Density and mean nearest-neighbour distance across crystals with the cubic perovskite structure that contain oxygen

The table lists the density and mean nearest-neighbour distance of 6 crystals with the cubic perovskite structure that contain oxygen, calculated with PBE+U in GPAW.

```
crystal,density (g/cm³),mean nearest-neighbour distance (Å)
LiWO3,6.74,2.1059
CuWO3,8.31,2.1084
NaWO3,7.08,2.1166
AgWO3,9.28,2.1289
SrTiO3,4.97,2.1345
SrHfO3,7.27,2.2502
```

The table shows no clear relation between the density and the mean nearest-neighbour distance. At 2.2502 Å, the mean nearest-neighbour distance of SrHfO3 is the largest in the set. LiWO3 has the smallest, 2.1059 Å.